# Overview of Fermi velocity, degree of spin polarisation near the Fermi level and net spin moment per atom for crystals that contain cobalt

For 10 crystals that contain cobalt, the table lists Fermi velocity, degree of spin polarisation near the Fermi level and net spin moment per atom. These are calculated values, obtained with PBEsol in FLEUR. For the geometries, I used structures that had been relaxed with PBE beforehand.

| crystal | mean Fermi velocity (×10⁵ m/s) | degree of spin polarisation (%) | net moment per atom (μB) |
|---|---|---|---|
| MgCoO2 (R-3m) | 1.3 | 100.0 | 0.75 |
| AlCo2Ni (Pmmm) | 2.0 | 70.6 | 0.69 |
| FeCoNi (Imm2) | 2.5 | 70.8 | 1.61 |
| Co2NiPd (Pmmm) | 2.6 | 76.7 | 1.19 |
| Co2NiRh (Pmm2) | 2.7 | 40.0 | 1.21 |
| FeCo2Ni (P4mm) | 3.3 | 58.8 | 1.63 |
| FeCo (Cmmm) | 3.6 | 64.0 | 2.17 |
| CoCu (Cmme) | 3.6 | 63.1 | 0.86 |
| CoIrRu (Imm2) | 3.8 | 18.7 | 0.27 |
| ZnCoNiSn (P4mm) | 4.2 | 5.1 | 0.17 |

If you compare two crystals, the one with the higher degree of spin polarisation near the Fermi level usually has the lower Fermi velocity. FeCo has a higher degree of spin polarisation near the Fermi level than Co2NiRh (64.0 % against 40.0 %), but its Fermi velocity, 3.6 ×10⁵ m/s, is higher than that of Co2NiRh, 2.7 ×10⁵ m/s. There's a further case with Co2NiPd and AlCo2Ni. Of the two, Co2NiPd has the higher degree of spin polarisation near the Fermi level, 76.7 % compared with 70.6 %, but its Fermi velocity of 2.6 ×10⁵ m/s is higher than the 2.0 ×10⁵ m/s of AlCo2Ni.